# Computed work function and density of states near the Fermi level for films that contain hafnium

For 10 films that contain hafnium we calculated the work function and density of states near the Fermi level with r2SCAN, using VASP 6.6.1. The results are collected in the table below. Structural relaxation was done separately, with PBEsol, ahead of the calculations reported here.

```json
[
  {"crystal": "HfTiW2O8(010)", "crystal structure": "Cmmm", "film": "6.9 Å", "work function (eV)": 5.2, "DOS within 0.2 eV of the Fermi level (states/eV per atom)": 0.49},
  {"crystal": "HfPtSi2(010)", "crystal structure": "Pmc2_1", "film": "20.4 Å", "work function (eV)": 3.5, "DOS within 0.2 eV of the Fermi level (states/eV per atom)": 0.49},
  {"crystal": "HfSi2(100)", "crystal structure": "Cmcm", "film": "5.5 Å", "work function (eV)": 4.6, "DOS within 0.2 eV of the Fermi level (states/eV per atom)": 0.65},
  {"crystal": "Zr3Hf2(11-20)", "crystal structure": "–", "film": "8 Å, Hf at the surface", "work function (eV)": 3.2, "DOS within 0.2 eV of the Fermi level (states/eV per atom)": 0.97},
  {"crystal": "HfTa(11-20)", "crystal structure": "R-3m", "film": "10.6 Å", "work function (eV)": 3.4, "DOS within 0.2 eV of the Fermi level (states/eV per atom)": 1.22},
  {"crystal": "HfNbC2(10-10)", "crystal structure": "R-3m", "film": "4.6 Å", "work function (eV)": 4.2, "DOS within 0.2 eV of the Fermi level (states/eV per atom)": 0.52},
  {"crystal": "Hf3Ta2NbSi4(100)", "crystal structure": "–", "film": "14 Å, Nb at the surface", "work function (eV)": 4.3, "DOS within 0.2 eV of the Fermi level (states/eV per atom)": 0.67},
  {"crystal": "Hf2AsP(11-20)", "crystal structure": "P6_3/mmc", "film": "3.7 Å", "work function (eV)": 4.6, "DOS within 0.2 eV of the Fermi level (states/eV per atom)": 0.45},
  {"crystal": "HfTiNb2C4(010)", "crystal structure": "C2/m", "film": "4.7 Å", "work function (eV)": 3.8, "DOS within 0.2 eV of the Fermi level (states/eV per atom)": 0.50},
  {"crystal": "ZrHfNbN3(110)", "crystal structure": "I4mm", "film": "8.9 Å", "work function (eV)": 2.3, "DOS within 0.2 eV of the Fermi level (states/eV per atom)": 0.32}
]
```

In this table, work function and density of states near the Fermi level show no clear relation to each other. The highest density of states near the Fermi level in the table belongs to HfTa(11-20), and the lowest density of states near the Fermi level belongs to ZrHfNbN3(110).